Crystals of space group P4_2/mnm that contain phosphorus: calculated lattice parameter a and formation energy

Below are calculated values of the lattice parameter a and formation energy for 10 crystals of space group P4_2/mnm that contain phosphorus. The method is PBE, and the program is VASP. The mean atomic mass in the table was not calculated. It is taken from the formula.

```
crystal	a (Å)	formation energy (eV/atom)	mean atomic mass (u)
CaFe4P2	7.03	-0.537	46.5
HoMn4P2	6.99	-0.705	63.8
SmCo4P2	7.13	-0.711	64.0
ZrMn4P2	6.87	-0.741	53.3
LuNi4P2	7.02	-0.842	67.4
TmFe4P2	6.98	-0.714	64.9
HfCo4P2	6.88	-0.733	68.0
ScFe4P2	6.87	-0.719	47.2
ZrCr4P2	6.89	-0.617	51.6
TbCo4P2	7.08	-0.754	65.2
```

For these crystals, the mean atomic mass and the lattice parameter a appear unrelated. If only the 3 crystals that contain cobalt are counted, the mean lattice parameter a is 7.03 Å. The other crystals give a mean of 6.95 Å.